Calculated density and lattice parameter a of crystals of space group P4/nmm that contain tellurium

For 10 crystals of space group P4/nmm that contain tellurium, the density and lattice parameter a were calculated with MACE-MPA-0, using MACE. The values are given in the table below.

```
crystal	density (g/cm³)	a (Å)
ThSbTe	8.9	4.417
GaAuTe2	8.6	4.149
HfSiTe	8.4	3.643
LaTaTe	8.4	4.067
ZrSnTe	7.6	4.087
SmSbTe	7.5	4.328
ZrGeTe	7.5	3.855
SnPbTeSe	7.0	4.458
P2Te2O	5.3	3.703
Ca2TeSe	4.0	4.390
```

The density and the lattice parameter a do not appear to be related in any clear way here. The largest lattice parameter a in the table is found for SnPbTeSe (4.458 Å), the smallest for HfSiTe (3.643 Å).